This table gives band gaps for 10 crystals of space group I-4m2. None of these values are measured. They come from r2SCAN calculations carried out in VASP 6.6.1. Before these calculations, the structures were relaxed with a different method, PBE. No calculation was needed for the mean atomic mass, since it follows from the formula.

```
crystal    band gap (eV)  mean atomic mass (u)
Hg5Te2S3           0.000                135.43
ZrMnOsW            0.000                130.06
GeBiSbSe4          0.000                102.75
Cd5Te2S3           0.854                 91.34
In5AsP4            0.639                 77.29
InSi               0.000                 71.45
AlGa2Sb2N          0.000                 70.66
Zn5Te2S3           1.473                 67.83
Hf2SiSnO8          3.929                 52.65
LuTaSi2O8          3.915                 45.01
```

Down the group, the band gap falls steadily: Zn5Te2S3 1.473 eV, Cd5Te2S3 0.854 eV, Hg5Te2S3 0.000 eV. The band gap and the mean atomic mass tend to move in opposite directions here: a larger band gap usually comes with a lower mean atomic mass. Compare Cd5Te2S3 with AlGa2Sb2N. Although Cd5Te2S3 has the larger band gap (0.854 eV versus 0.000 eV), its mean atomic mass of 91.34 u is higher than the 70.66 u of AlGa2Sb2N. Averaged over the 3 crystals that contain silicon, the band gap is 2.615 eV. For the remaining crystals the mean is 0.424 eV.

A word of caution: calculations like these cannot show whether all of these crystals can be made, and a few of them exist only on paper.